I calculated the mean nearest-neighbour distance and maximum atomic spin moment of 11 crystals that contain palladium with r2SCAN, using VASP, and the table lists the results.

| crystal | mean nearest-neighbour distance (Å) | max. spin moment of an atom (μB) |
|---|---|---|
| MnPdO2 (R-3m) | 1.9969 | 3.702 |
| Li3PdOs3O8 (R-3m) | 2.0907 | 1.149 |
| Co6PdRu (Pmm2) | 2.4318 | 1.965 |
| MnFeNi3Pd3 (P4mm) | 2.5611 | 3.860 |
| MnFeNi3Pd3 (P-4m2) | 2.5656 | 4.016 |
| FeCo2Pd (I4/mmm) | 2.5892 | 3.039 |
| CoPd (Pmma) | 2.5948 | 2.186 |
| CoNiPdPt (P2/m) | 2.6014 | 2.149 |
| Fe3Pd (Cu3Au type) | 2.6393 | 3.034 |
| Fe3Pd3Pt2 (P-4m2) | 2.6940 | 3.321 |
| FePdTe2 (P-3m1) | 2.7728 | 3.072 |

I find no clear connection between mean nearest-neighbour distance and maximum atomic spin moment among these crystals. The mean nearest-neighbour distance hardly differs between MnFeNi3Pd3 (P-4m2) (2.5656 Å) and CoPd (2.5948 Å), yet the maximum atomic spin moment does: 4.016 μB against 2.186 μB.